### Mean nearest-neighbour distance, formation energy, density of states near the Fermi level and net spin moment per atom in crystals of space group Fm-3m

Here we look at 6 crystals of space group Fm-3m. The table shows their mean nearest-neighbour distance, formation energy, density of states near the Fermi level and net spin moment per atom. We calculated these values with PBEsol, using GPAW.

| crystal | mean nearest-neighbour distance (Å) | formation energy (eV/atom) | DOS within 0.2 eV of the Fermi level (states/eV per atom) | net moment per atom (μB) |
|---|---|---|---|---|
| Fe2SnPbO6 | 2.06 | −1.14 | 0.40 | 0.6 |
| SrRu2PbO6 | 2.12 | −1.41 | 0.51 | 0.3 |
| Ba2WMoO6 | 2.16 | −2.49 | 0.36 | 0.1 |
| K3CoF6 | 2.21 | −2.38 | 0.75 | 0.4 |
| KNa2VF6 | 2.21 | −2.64 | 0.75 | 0.2 |
| Cs2IrCl6 | 2.60 | −1.32 | 0.75 | 0.1 |

The mean nearest-neighbour distance is largest for Cs2IrCl6. Its value is 2.60 Å. The mean nearest-neighbour distance is smallest for Fe2SnPbO6. Its value is 2.06 Å. There is a tendency in the table. Crystals with a larger mean nearest-neighbour distance generally show a higher density of states near the Fermi level. It holds for most crystals, but not necessarily for all. Not every crystal follows this trend. Compare Ba2WMoO6 with Fe2SnPbO6. Ba2WMoO6 has the larger mean nearest-neighbour distance of the two, 2.16 Å against 2.06 Å. Yet its density of states near the Fermi level is lower, 0.36 states/eV per atom against 0.40 states/eV per atom.